## Table of band gaps for crystals that contain germanium

For 9 crystals that contain germanium, the table reports the band gaps as calculated with HSE06 in VASP. A separate method, PBEsol, supplies the relaxed crystal structures used here. The mean atomic mass listed here derives from the formula and needs no calculation.

| crystal | structure | mean atomic mass (u) | band gap (eV) |
|---|---|---|---|
| Zn2Cu4SiGeSe8 | Amm2 | 69.8 | 1.0 |
| Ba2GePbO6 | P4/mmm | 65.0 | 0.0 |
| Ge3Sn3N8 | R-3m | 49.0 | 2.1 |
| PtGe4Te3Se2 | Cm | 102.6 | 0.0 |
| SrAlGeH | P3m1 | 47.1 | 1.1 |
| Si2Ge4SnPb | P3m1 | 84.1 | 0.0 |
| Si2GeN4 | Imma | 26.4 | 3.2 |
| ZnGeAsP | I2_12_12_1 | 61.0 | 1.6 |
| Mg6SiGe2 | Immm | 35.5 | 0.5 |

Crystals with a higher mean atomic mass tend to have a smaller band gap, though not in every case. Compared with Mg6SiGe2, ZnGeAsP has a higher mean atomic mass (61.0 u against 35.5 u) and still a band gap that is larger (1.6 eV against 0.5 eV).